The table below lists the calculated defect formation energy and gap between filled and empty levels of 6 point defects in crystals that contain chromium, obtained with rev-vdW-DF2 in VASP 6.6.1.

<table>
<tr><th>crystal</th><th>crystal structure</th><th>defect</th><th>defect formation energy (eV)</th><th>gap between filled and empty levels (eV)</th></tr>
<tr><td>CrClO</td><td>Pmmn</td><td>O vacancy, cell of 23 atoms</td><td>4.984</td><td>0.50</td></tr>
<tr><td>CrBrO</td><td>Pmmn</td><td>O vacancy, cell of 23 atoms</td><td>4.936</td><td>0.41</td></tr>
<tr><td>CrCl3</td><td>P3_212</td><td>Cl vacancy (site 2 of 3), cell of 23 atoms</td><td>2.744</td><td>0.36</td></tr>
<tr><td>CrSe2</td><td>P6_3/mmc</td><td>B interstitial, +1% biaxial strain in the (0001) plane, cell of 25 atoms</td><td>1.796</td><td>0.19</td></tr>
<tr><td>CrSiTe3</td><td>R-3</td><td>C interstitial, cell of 31 atoms</td><td>2.547</td><td>0.17</td></tr>
<tr><td>CrMoSe2S2</td><td>P3m1</td><td>Se-on-S antisite (next to 3 Cr), cell of 24 atoms</td><td>0.401</td><td>0.17</td></tr>
</table>

- Reading down the column, the O vacancy in CrClO has the highest defect formation energy, 4.984 eV, and the Se-on-S antisite in CrMoSe2S2 the lowest, 0.401 eV.
- As a rule, though not without exceptions, a larger gap between filled and empty levels goes together with a higher defect formation energy in this table.
- Compare the B interstitial in CrSe2 with the C interstitial in CrSiTe3. With 0.19 eV against 0.17 eV, the B interstitial in CrSe2 has the larger gap between filled and empty levels, and still its defect formation energy is lower: 1.796 eV against 2.547 eV.